# Crystals that contain thorium compared by mean nearest-neighbour distance and formation energy

The table lists mean nearest-neighbour distance and formation energy for 15 crystals that contain thorium, all calculated at the r2SCAN+SOC level with the unnamed plane-wave code.

| crystal | structure | mean nearest-neighbour distance (Å) | formation energy (eV/atom) |
|---|---|---|---|
| ThAl2Pt | Cmcm | 2.7893 | -0.890 |
| Th2AlH4 | I4/mcm | 2.2111 | -0.514 |
| Th3Al2 | P4/mbm | 3.0313 | -0.279 |
| ThPt3 | P6_3/mmc | 2.8558 | -1.108 |
| ThBi2 | P4/nmm | 3.2851 | -0.668 |
| ThSi | Pnma | 2.8406 | -0.738 |
| ThSbS | P4/nmm | 2.8972 | -1.543 |
| Th2InH4 | I4/mcm | 2.2365 | -0.559 |
| ThNCl | P4/nmm | 2.6321 | -2.439 |
| ThLaRu6B4 | P6/mmm | 2.3503 | -0.500 |
| Th2BrN2Cl | P4mm | 2.6599 | -2.359 |
| ThSi | CsCl type | 3.1486 | -0.374 |
| ThB12 | Fm-3m | 1.8304 | -0.258 |
| ThSi2 | fluorite | 2.9483 | 0.236 |
| Th4As3PTe4 | I-42m | 3.0857 | -1.352 |

Here the mean nearest-neighbour distance gives no useful hint about the formation energy.